# Overview of in-plane Young's modulus, band gap and electron affinity in single layers

We ran LDA calculations in CP2K 2026.2 for 10 single layers, and the table shows the resulting in-plane Young's modulus, band gap and electron affinity.

```
crystal  in-plane Young's modulus (N/m)  band gap (eV)  electron affinity (eV)
BP                               140.63          0.825                     4.6
AlBSb2                            60.93          0.856                     4.1
ZrS3                              97.15          0.995                     5.0
GaGeTe                           105.46          1.064                     4.1
PbTe                              52.09          1.065                     3.6
B4P3N                            158.37          1.453                     4.1
AlBAs2                            75.69          1.537                     3.6
AlBP2                             86.13          1.625                     3.8
AlBN2                            154.49          4.087                     1.5
YBrO                             120.31          4.728                     2.9
```

On the whole, band gap and electron affinity move in opposite directions here: a larger band gap usually comes with a smaller electron affinity. An example that goes the other way: the band gap of AlBP2 (1.625 eV) is larger than that of PbTe (1.065 eV), and still AlBP2 has a larger electron affinity, 3.8 eV compared with 3.6 eV. The band gap spans from 0.825 eV for BP up to 4.728 eV for YBrO.